For 9 crystals that contain lithium, the transverse speed of sound, volume per atom and minimum optical phonon frequency given below were calculated with r2SCAN in GPAW.

```
crystal        structure  transverse speed of sound (km/s)  volume per atom (Å³)  min. optical phonon at Γ (cm⁻¹)
Li2Te       antifluorite                               2.4                23.195                            251.6
Li2AlPd            F-43m                               2.8                14.044                            198.7
LiMgAl      half-Heusler                               1.9                20.751                            196.6
Li2InNi            F-43m                               2.4                14.645                            154.1
LiIn2Rh          Heusler                               2.2                16.954                            137.3
Li2CuPb            F-43m                               2.0                16.395                            120.7
LiCrRu2          Heusler                               3.1                12.198                            110.5
LiCdBi      half-Heusler                               1.7                26.837                            109.8
LiAlCd2Te4         I-42m                               1.7                32.539                             45.4
```

Crystals with a larger volume per atom tend to have a lower transverse speed of sound. Li2Te is an exception: its volume per atom is larger than that of Li2CuPb (23.195 Å³ against 16.395 Å³), yet its transverse speed of sound is higher (2.4 km/s against 2.0 km/s).